The table listed the maximum atomic spin moments of 11 crystals of space group I4/mmm, calculated with AM05 in VASP. The geometries used here came from an earlier relaxation with PBEsol. The column of mean atomic masses was obtained from the formulas, not from the calculations.

| crystal | max. spin moment of an atom (μB) | mean atomic mass (u) |
|---|---|---|
| Ta2FeRuPb4O12 | 3.71 | 76.98 |
| K2CoF4 | 2.67 | 30.45 |
| Fe12PdPt3 | 2.61 | 85.11 |
| Fe3Co5 | 2.50 | 57.78 |
| ZrFe2Sn2 | 2.46 | 88.07 |
| ZrGa2Fe2 | 2.11 | 68.47 |
| BaMn2As2 | 1.85 | 79.41 |
| K2NiF4 | 1.68 | 30.41 |
| Co3Cu | 1.66 | 60.09 |
| ZrCo2Pt2 | 1.59 | 119.85 |
| ZrFe2Ge2 | 0.98 | 69.63 |

Sorting the crystals by mean atomic mass left their values of maximum atomic spin moment without any clear pattern. Ta2FeRuPb4O12 showed the largest maximum atomic spin moment in the table (3.71 μB), while the smallest maximum atomic spin moment, 0.98 μB, was found for ZrFe2Ge2.